The table below lists the electron affinity and ionisation energy of 11 sheets that contain hafnium, all calculated with LDA in GPAW 26.7.0. The calculations start from structures that had already been relaxed with PBE.

```
crystal	electron affinity (eV)	ionisation energy (eV)
ZrHf2TeSe4S	5.2	5.3
ZrHfSnSe6	6.0	6.0
HfSnS4	6.6	6.7
ZrHf2TeSe5	5.3	5.3
ZrHf2TeS5	5.3	5.4
Hf4Se5S3	5.4	5.9
ZrHfTiS6	5.8	6.4
ZrHf2TeSe3S2	5.3	5.4
ZrHf2TeSe2S3	5.3	5.4
ZrHfTiSe6	5.5	5.6
Hf3Se2S4	5.3	6.1
```

Averaged over the 5 entries that contain tellurium, the ionisation energy is 5.4 eV, compared with 6.1 eV for the rest. There is a general tendency for the ionisation energy to be higher in crystals whose electron affinity is larger. This is not without exceptions. ZrHfTiSe6, whose electron affinity of 5.5 eV is larger than that of Hf3Se2S4 (5.3 eV), has an ionisation energy of 5.6 eV, which is lower than the 6.1 eV of Hf3Se2S4.